The table below lists the density, mean nearest-neighbour distance and density of states near the Fermi level of 10 crystals of two elements, all calculated with r2SCAN in VASP.

| crystal | structure | density (g/cm³) | mean nearest-neighbour distance (Å) | DOS within 0.2 eV of the Fermi level (states/eV per atom) |
|---|---|---|---|---|
| Si7Ge | R3 | 3.0 | 2.3552 | 0.06 |
| Si3C | Cmcm | 2.7 | 1.9341 | 0.08 |
| MgB2 | P6/mmm | 2.7 | 2.0110 | 0.22 |
| SnAs | rock salt | 6.8 | 2.8715 | 0.30 |
| MgCd | P4/mmm | 5.4 | 3.0281 | 0.31 |
| FeW3 | Fm-3m | 16.8 | 2.6919 | 0.55 |
| TiAs | NiAs type | 5.8 | 2.6039 | 0.75 |
| ThIr5 | P6/mmm | 18.7 | 2.7241 | 1.01 |
| VMn3 | Cu3Au type | 8.0 | 2.5086 | 1.40 |
| Ti3Ag | Cu3Au type | 6.1 | 2.8869 | 1.71 |

On the whole, the density of states near the Fermi level was higher where the density was higher, although the tendency was not strict. Comparing FeW3 with Ti3Ag went against the tendency: the density of FeW3 was higher (16.8 g/cm³ against 6.1 g/cm³), yet its density of states near the Fermi level was lower (0.55 states/eV per atom against 1.71 states/eV per atom). SnAs and TiAs were a further exception: SnAs had the higher density of the two (6.8 g/cm³ against 5.8 g/cm³), yet its density of states near the Fermi level was lower than that of TiAs (0.30 states/eV per atom against 0.75 states/eV per atom).